Crystals that contain lead compared by band gap and formation energy

For 14 crystals that contain lead, band gap and formation energy were calculated with PBE+D3, using SIESTA. The results are collected below. The mean atomic mass is not a calculated result. It follows from the chemical formula.

| crystal | band gap (eV) | mean atomic mass (u) | formation energy (eV/atom) |
|---|---|---|---|
| SiPbO3 (cubic perovskite) | 1.23 | 56.7 | −1.957 |
| SiSnPb2O6 (R-3) | 1.05 | 65.7 | −1.722 |
| SnPbO3 (R3c) | 1.24 | 74.8 | −1.479 |
| Rb2PbO3 (Cmcm) | 1.13 | 71.0 | −1.337 |
| K4Pb2P2BrCl (Immm) | 0.00 | 74.8 | −0.726 |
| HgPbSe2 (P3m1) | 0.56 | 141.4 | −0.337 |
| Cd5Pb3Te8 (Cm) | 0.85 | 137.8 | −0.326 |
| Cd2PbTe3 (P3m1) | 1.07 | 135.8 | −0.294 |
| Hg6PbSe7 (R3m) | 0.00 | 140.3 | −0.292 |
| ZnPbTe2 (P3m1) | 0.53 | 131.9 | −0.219 |
| Hg6PbTe7 (R3m) | 0.00 | 164.6 | −0.148 |
| SnPbAs2 (R3m) | 0.00 | 118.9 | 0.028 |
| SnPbP2 (R3m) | 0.49 | 97.0 | 0.093 |
| SnPbSb2 (R3m) | 0.00 | 142.4 | 0.121 |

A mean band gap of 1.16 eV holds for the 4 crystals that contain oxygen. The rest average 0.35 eV. In general, the formation energy decreases as the band gap increases, though not in every case. Compare ZnPbTe2 and K4Pb2P2BrCl. With 0.53 eV, the band gap of ZnPbTe2 is larger than the 0.00 eV of K4Pb2P2BrCl, yet its formation energy, −0.219 eV/atom, is higher than −0.726 eV/atom.